Lattice parameter a, density, formation energy and density of states near the Fermi level were calculated for 9 crystals of space group Pmmm that contain tungsten with r2SCAN in the unnamed plane-wave code and are collected below.

```
crystal	a (Å)	density (g/cm³)	formation energy (eV/atom)	DOS within 0.2 eV of the Fermi level (states/eV per atom)
NiAgW2	2.657	15.1	0.54	0.959
NiPdW2	2.671	15.6	0.16	0.882
NiPtW2	2.681	18.1	-0.03	0.743
Ti2NbRu4W	3.021	10.9	-0.42	0.783
NbW2Mo	3.191	14.2	-0.08	0.390
HfPdWSi	3.459	13.0	-0.28	0.514
PtIrWMo	3.854	18.5	-0.28	0.546
IrRuWMo	3.856	16.2	-0.13	0.730
RhIrWMo	3.877	16.3	-0.25	0.459
```

Where the lattice parameter a is larger, the density of states near the Fermi level is mostly lower. IrRuWMo and NbW2Mo go against the trend. Lattice parameter a: 3.856 Å and 3.191 Å. Density of states near the Fermi level: 0.730 states/eV per atom and 0.390 states/eV per atom, so the density of states near the Fermi level of IrRuWMo is higher. IrRuWMo and RhIrWMo: nearly equal lattice parameter a (3.856 Å, 3.877 Å), clearly different density of states near the Fermi level (0.730 states/eV per atom, 0.459 states/eV per atom).